Crystals of space group Pmm2: density, Young's modulus, maximum zone-centre phonon frequency without LO shift and transverse speed of sound

The table holds calculated density, Young's modulus, maximum zone-centre phonon frequency without LO shift and transverse speed of sound. It covers 10 crystals of space group Pmm2. The method is PET-OMAD-S, and the program is UPET 0.3.1.

| crystal | density (g/cm³) | Young's modulus (GPa) | max. phonon at Γ, no LO shift (cm⁻¹) | transverse speed of sound (km/s) |
|---|---|---|---|---|
| CdHgTeSe | 6.871 | 35 | 169.36 | 1.363 |
| YHf2Nb | 10.032 | 38 | 159.70 | 1.146 |
| GaIn3As3N | 5.846 | 79 | 395.81 | 2.270 |
| Ti2TaMoSi4 | 6.867 | 161 | 441.04 | 2.964 |
| VWSi2 | 8.789 | 164 | 446.22 | 2.614 |
| TiTa2NbSi4 | 8.307 | 179 | 418.48 | 2.855 |
| AgIrRu2 | 14.632 | 257 | 251.04 | 2.563 |
| TaNbC2 | 10.923 | 310 | 543.09 | 3.300 |
| HfTa2NbC4 | 12.584 | 396 | 672.25 | 3.528 |
| NbVN2 | 7.459 | 509 | 612.85 | 5.287 |

A higher Young's modulus tends to go with a higher transverse speed of sound. AgIrRu2 and Ti2TaMoSi4 are one exception to this. The Young's modulus of AgIrRu2 is higher (257 GPa against 161 GPa). Its transverse speed of sound is lower (2.563 km/s against 2.964 km/s). The Young's modulus ranges from 35 GPa for CdHgTeSe to 509 GPa for NbVN2.